Using the unnamed code with PBE, the volume per atom and density were computed for 9 crystals of two elements. The table below summarises the results. The mean atomic mass was determined from the chemical formula and not from the calculations.

```
crystal	volume per atom (Å³)	mean atomic mass (u)	density (g/cm³)
TaN (I4_1md)	10.9	97.48	14.813
IrS (P4/mmm)	14.1	112.14	13.162
Cu3W2 (P6/mmm)	16.2	111.66	11.433
Hf2C5 (C2/m)	12.3	59.58	8.031
CdTe3 (I4/mmm)	30.7	123.80	6.701
Ba3N2 (Pm-3m)	29.8	88.00	4.910
TaAl4 (I4mm)	22.5	57.78	4.257
Ca3Bi (P6/mmm)	34.4	82.30	3.973
KTi (CsCl type)	32.0	43.48	2.258
```

A lower density was usually found in the crystals whose volume per atom was larger. This tendency did not hold for CdTe3 and TaAl4. Although CdTe3 had the larger volume per atom (30.7 Å³ against 22.5 Å³), its density of 6.701 g/cm³ was higher than the 4.257 g/cm³ of TaAl4. Although each atom of CdTe3 took up more volume, CdTe3 was denser than TaAl4. This was because its average atomic mass, 123.80 u, was higher than that of TaAl4, 57.78 u. Of the crystals in the table, Ca3Bi had the largest volume per atom, at 34.4 Å³, and TaN the smallest, at 10.9 Å³.